### Table of longitudinal speed of sound, isotopically pure lattice thermal conductivity at 300 K and mean nearest-neighbour distance for crystals that contain oxygen

In this exercise we look at 8 crystals that contain oxygen. Their longitudinal speed of sound, isotopically pure lattice thermal conductivity at 300 K and mean nearest-neighbour distance were calculated with PET-MAD-S 1.6, using UPET 0.3.1, and are listed in the table.

```
crystal            longitudinal speed of sound (km/s)  lattice thermal conductivity at 300 K, single isotopes (W/(m K))  mean nearest-neighbour distance (Å)
TiO2 (I4_1/amd)                                   8.0                                                               8.6                                1.933
SnO2 (rutile)                                     6.9                                                              45.5                                2.059
Si2As2O (Cmc2_1)                                  4.7                                                              19.1                                1.935
InCuO2 (R-3m)                                     5.3                                                              19.3                                1.919
MgSiO3 (R-3c)                                     7.8                                                               9.0                                1.683
MgO (zinc blende)                                 8.2                                                             124.9                                1.977
Si2P2O (Cmc2_1)                                   6.2                                                              32.2                                1.881
LiAlGeO4 (I-4)                                    5.8                                                              12.3                                1.796
```

Looking at the longitudinal speed of sound column, the highest value belongs to MgO (8.2 km/s) and the lowest to Si2As2O (4.7 km/s). For these crystals, the mean nearest-neighbour distance does not follow the longitudinal speed of sound in any clear way.